### Crystals that contain zirconium: formation energy, volume per atom and band gap

Set: 10 crystals that contain zirconium. Quantities: formation energy, volume per atom and band gap. Source: r2SCAN calculations in VASP. The mean atomic mass was not computed in these runs. It is set by the composition.

```
crystal,formation energy (eV/atom),mean atomic mass (u),volume per atom (Å³),band gap (eV)
ZrTa2W2C5 (Imm2),-0.415,88.09,11.15,0.00
Zr3WN4 (Pm-3m),-1.434,64.19,11.55,0.00
ZrHfSn2O6 (P4/mmm),-2.577,60.31,14.07,2.12
Sr3ZrHf2O9 (Cmmm),-3.678,57.00,13.99,4.14
Zr3Hf3Si2O16 (F222),-3.621,46.72,10.45,4.33
ZrTi2VSi4 (Pmm2),-0.459,43.78,15.40,0.00
BaZrFe2O6 (P4/mmm),-2.232,43.62,11.38,0.00
SrCaZrSnO6 (F-43m),-2.997,43.36,13.66,4.72
ZrO2 (C2/m),-3.713,41.07,14.88,4.93
ZrTiAl6 (P4/nmm),-0.484,37.62,16.38,0.00
```

A larger band gap usually goes with a lower formation energy in this table. The trend fails for SrCaZrSnO6 against Sr3ZrHf2O9. Band gap: 4.72 eV and 4.14 eV. Formation energy: -2.997 eV/atom and -3.678 eV/atom. The formation energy of SrCaZrSnO6 is higher despite the larger band gap. Among the 6 crystals that contain oxygen, the mean band gap is 3.37 eV. Among the others it is 0.00 eV.